**Calculated density and band gap across crystals that contain cadmium**

For 12 crystals that contain cadmium, the density and band gap listed here were calculated with LDA, using SIESTA 5.4.2.

| crystal | structure | density (g/cm³) | band gap (eV) |
|---|---|---|---|
| Cd4Pb2SeS5 | P3m1 | 5.6 | 0.82 |
| Cd2PbSeS2 | P3m1 | 5.7 | 1.09 |
| Sc2Cd3O6 | R3m | 5.8 | 0.99 |
| MgCd2NiO4 | P3m1 | 5.9 | 0.00 |
| Sc2Cd3SnO8 | Cm | 6.0 | 1.08 |
| MgCdSn2Se4 | P2/m | 6.0 | 0.00 |
| Cd5Hg3SeS7 | P3m1 | 6.1 | 0.18 |
| CdTiO3 | cubic perovskite | 6.3 | 0.00 |
| CdHgS2 | P-4m2 | 6.4 | 0.34 |
| CdSb4 | P2_1/c | 6.5 | 0.00 |
| MgZn4CdO6 | Cmmm | 6.9 | 0.28 |
| Cd2HgF6 | Immm | 7.8 | 2.06 |

Within this set, knowing the density gives no clear indication of the band gap. Splitting the table, the 3 crystals that contain magnesium average 0.09 eV in band gap, and the rest 0.73 eV. With LDA, calculated volumes usually come out slightly smaller than measured, so the densities are slightly too high.